For 13 crystals that contain gallium the calculated band gap and effective hole mass are given below. The calculations used RPBE and were run in GPAW. All structures had first been relaxed using PBE. Unlike the other columns, the mean atomic mass is taken from the formula rather than calculated.

| crystal | mean atomic mass (u) | band gap (eV) | hole mass (mₑ) |
|---|---|---|---|
| AlGa3O6 (Cm) | 33.21 | 2.53 | 3.431 |
| ScGa2BP4 (Pm) | 39.89 | 0.78 | 0.708 |
| Al3GaS6 (R3) | 34.30 | 1.95 | 0.673 |
| YAl2GaN4 (Cmmm) | 33.58 | 1.93 | 0.625 |
| CsGaTeSe (Fmmm) | 102.30 | 1.38 | 0.568 |
| GaCuPCl (R3m) | 49.92 | 1.47 | 0.393 |
| Al4GaAs5 (I-4) | 55.23 | 1.57 | 0.207 |
| Ga5AsP4 (Imm2) | 54.74 | 1.39 | 0.192 |
| Ga3In4BN8 (Pm) | 49.46 | 0.36 | 0.164 |
| GaAlAs2 (R3m) | 61.64 | 0.78 | 0.162 |
| Al4GaSb5 (I-4) | 78.65 | 1.04 | 0.143 |
| Ga2In4AsP5 (Pm) | 69.04 | 0.46 | 0.127 |
| Ga3As2P (P3m1) | 65.00 | 0.68 | 0.110 |

On the whole, the band gap rises with the effective hole mass: where the effective hole mass is larger, the band gap is mostly larger too. For ScGa2BP4 and Al4GaAs5 the order is different: ScGa2BP4 has the larger effective hole mass (0.708 mₑ versus 0.207 mₑ), while its band gap (0.78 eV) is smaller than that of Al4GaAs5 (1.57 eV). For the 6 entries that contain aluminium, the mean band gap is 1.63 eV. The remaining entries give 0.93 eV. The band gap is largest for AlGa3O6, with 2.53 eV, and smallest for Ga3In4BN8, with 0.36 eV.